## Calculated defect formation energy and density of states near the Fermi level for selenium vacancies in crystals that contain selenium

I ran rev-vdW-DF2 calculations in Quantum ESPRESSO for 16 selenium vacancies in crystals that contain selenium, and the table gives the resulting defect formation energy and density of states near the Fermi level.

```
crystal,crystal structure,defect,defect formation energy (eV),DOS within 0.4 eV of the Fermi level (states/eV per atom)
Nb2W2Te3Se5,P3m1,"Se vacancy (site 3 of 5), cell of 35 atoms",3.50,0.5
NbWSe4,P-6m2,"Se vacancy (next to 3 W), cell of 23 atoms",3.47,0.5
NbWSe3S,P3m1,"Se vacancy (site 2 of 3), cell of 23 atoms",3.38,0.5
TaMoSe4,P-6m2,"Se vacancy (next to 3 Mo), cell of 23 atoms",3.29,0.5
NbMoSe4,P-6m2,"Se vacancy (next to 3 Mo), cell of 23 atoms",3.28,0.5
NbW3Se8,Pmm2,"Se vacancy (site 1 of 4), cell of 23 atoms",3.28,0.4
TiMo3Te6Se2,P3m1,"Se vacancy (next to 3 Mo), cell of 35 atoms",3.20,0.4
TiMoSe2S2,P3m1,"Se vacancy (next to 3 Mo), cell of 23 atoms",3.14,0.4
NbW3Se7S,P3m1,"Se vacancy (site 6 of 7), cell of 35 atoms",3.14,0.2
TaMo3Se4S4,P3m1,"Se vacancy (site 1 of 4), cell of 35 atoms",2.82,0.2
Ta2PdSe6,C2/m,"Se vacancy (site 3 of 3), cell of 26 atoms",2.69,0.3
NbWTe2Se2,P3m1,"Se vacancy (next to 3 Nb), cell of 23 atoms",2.67,0.3
NbMoTeSe3,P3m1,"Se vacancy (site 2 of 3), cell of 23 atoms",2.54,0.3
TaNbW2Se8,Pmm2,"Se vacancy (site 1 of 4), cell of 23 atoms",2.46,0.2
ScGeSbSe4,R3m,"Se vacancy (next to 3 Ge), cell of 27 atoms",2.42,0.4
HfWSe2S2,P3m1,"Se vacancy (next to 3 Hf), cell of 23 atoms",2.09,0.3
```

Of all the crystals in the table, the Se vacancy in Nb2W2Te3Se5 came out with the highest defect formation energy, 3.50 eV, while the Se vacancy in HfWSe2S2 came out with the lowest defect formation energy, 2.09 eV. There was a general tendency for a higher defect formation energy to go with a higher density of states near the Fermi level.

This did not hold for the Se vacancy in NbW3Se7S compared with the Se vacancy in ScGeSbSe4. With a higher defect formation energy of 3.14 eV against 2.42 eV, the Se vacancy in NbW3Se7S still had a lower density of states near the Fermi level, 0.2 states/eV per atom against 0.4 states/eV per atom. A close pair in defect formation energy was the Se vacancy in TaNbW2Se8 and the Se vacancy in ScGeSbSe4, at 2.46 eV and 2.42 eV. Their density of states near the Fermi level was not close at all: 0.2 states/eV per atom and 0.4 states/eV per atom.

All defects were treated as neutral, with energies referenced to exchanging atoms with the pure elements.